# Ionisation energy, electron affinity and minimum direct gap across films with (11-20) faces

Here are calculated ionisation energy, electron affinity and minimum direct gap for 8 films with (11-20) faces. The calculations were done with RPBE in Quantum ESPRESSO 7.5. Before these calculations, the structures had been relaxed with PBEsol.

| crystal | crystal structure | film | ionisation energy (eV) | electron affinity (eV) | minimum direct gap (eV) |
|---|---|---|---|---|---|
| MgZnO2(11-20) | R3m | 9.7 Å | 5.4 | 3.31 | 2.14 |
| Al2O3(11-20) | R-3 | 7.2 Å | 7.1 | 3.43 | 3.68 |
| Zn4CdS5(11-20) | R3m | 7.7 Å | 6.1 | 3.55 | 2.51 |
| Ge3Pb2Te5(11-20) | – | 10 Å, Pb at the surface | 3.8 | 3.56 | 0.32 |
| AlGaPN(11-20) | P3m1 | 8.6 Å | 4.9 | 3.68 | 1.21 |
| AlGaAsN(11-20) | P3m1 | 7.0 Å | 4.8 | 3.77 | 1.00 |
| GeTe(11-20) | – | 10 Å, Ge at the surface | 4.6 | 4.06 | 0.61 |
| AlSb(11-20) | wurtzite | 6.5 Å | 4.9 | 4.40 | 0.88 |

The largest minimum direct gap in the table belongs to Al2O3(11-20) (3.68 eV), the smallest to Ge3Pb2Te5(11-20) (0.32 eV). Where the minimum direct gap is larger, the ionisation energy is usually higher too. AlGaAsN(11-20) does not fit the trend. Compared with AlSb(11-20), its minimum direct gap is larger (1.00 eV against 0.88 eV), while its ionisation energy is lower (4.8 eV against 4.9 eV).